## Densities of states near the Fermi level across crystals that contain cobalt

Here are 7 crystals that contain cobalt with their densities of states near the Fermi level. The values come from TPSS calculations run in VASP. Structural relaxation was done separately, with PBE, before any of these values were calculated. Mean atomic mass is just worked out from the formula, so it isn't a computed result like the other columns.

| crystal | DOS within 0.2 eV of the Fermi level (states/eV per atom) | mean atomic mass (u) |
|---|---|---|
| TaAl4Co (R-3m) | 0.64 | 58.0 |
| NbCo6Mo (P4/mmm) | 0.67 | 67.8 |
| CoPd2Pt (Cm) | 1.06 | 116.7 |
| Al4CoMo (R-3m) | 0.55 | 43.8 |
| CoPdSi2 (P2_1/m) | 0.31 | 55.4 |
| Al5Co4Ni (P4/m) | 0.46 | 42.9 |
| Al3Co2Ag2 (Cm) | 0.48 | 59.2 |

The highest density of states near the Fermi level here belongs to CoPd2Pt, at 1.06 states/eV per atom. The lowest density of states near the Fermi level belongs to CoPdSi2, at 0.31 states/eV per atom. There is a general tendency for the density of states near the Fermi level to be higher where the mean atomic mass is higher, with some exceptions. CoPdSi2 doesn't fit that tendency. Its mean atomic mass is higher than that of Al4CoMo (55.4 u against 43.8 u), yet its density of states near the Fermi level is lower (0.31 states/eV per atom against 0.55 states/eV per atom).